Here you find 18 point defects in crystals that contain iron with their outward shift of the neighbours and defect formation energy, all calculated with MACE-MPA-0 using MACE.

| crystal | crystal structure | defect | mean outward shift of neighbours (Å) | defect formation energy (eV) |
|---|---|---|---|---|
| FeNiN | P4/mmm | Fe-on-Ni antisite, cell of 24 atoms | 0.02 | 0.13 |
| KFe2As2 | I4/mmm | Fe vacancy, cell of 24 atoms | −0.04 | 0.66 |
| Al3FeCo4 | Im-3m | Al-on-Co antisite, cell of 32 atoms | 0.09 | 1.07 |
| GaFe3Ge2 | P6/mmm | Fe vacancy, cell of 35 atoms | −0.04 | 1.12 |
| FeCoB2 | Pmn2_1 | B vacancy (site 2 of 2), cell of 31 atoms | −0.05 | 1.12 |
| FeNi2Pt | Cmmm | Fe vacancy, cell of 31 atoms | 0.00 | 1.26 |
| Al3Fe2 | I4/mmm | Al-on-Fe antisite, cell of 25 atoms | 0.13 | 1.47 |
| LiFeP | P4/nmm | Fe-on-Li antisite, cell of 24 atoms | −0.03 | 1.48 |
| Fe2NiPt | Cmmm | Ni vacancy, cell of 31 atoms | 0.01 | 1.61 |
| Fe2B | I4/mcm | B vacancy, cell of 23 atoms | −0.01 | 1.67 |
| FeAgAs | P4/nmm | Ag-on-As antisite, cell of 24 atoms | 0.06 | 1.72 |
| Al2FeB6 | C2/m | B-on-Al antisite, cell of 27 atoms | −0.07 | 1.84 |
| FeCo | R-3m | Co vacancy, cell of 31 atoms | −0.03 | 1.96 |
| YHfFe4 | F-43m | Fe vacancy, cell of 23 atoms | 0.06 | 2.03 |
| Fe6CoPt | R-3m | Fe vacancy (next to 3 Co, 10 Fe and 1 Pt), cell of 31 atoms | −0.01 | 2.08 |
| LaFe4P12 | Im-3 | P-on-Fe antisite, cell of 34 atoms | 0.17 | 2.43 |
| SrMg2FeH8 | P-3m1 | Fe-on-Mg antisite, cell of 36 atoms | −0.22 | 2.50 |
| Al4FeHgS8 | F-43m | S vacancy (next to 3 Al and 1 Fe), cell of 27 atoms | 0.46 | 2.77 |

The largest outward shift of the neighbours in the table belongs to the S vacancy in Al4FeHgS8 (0.46 Å), the smallest to the Fe-on-Mg antisite in SrMg2FeH8 (−0.22 Å). Outward shift of the neighbours does not follow defect formation energy here in any way I can make out. A mean outward shift of the neighbours of 0.15 Å holds for the 4 crystals that contain aluminium, and one of −0.01 Å for all others.

The defects are neutral, and their energies are given for atoms exchanged with the pure elements.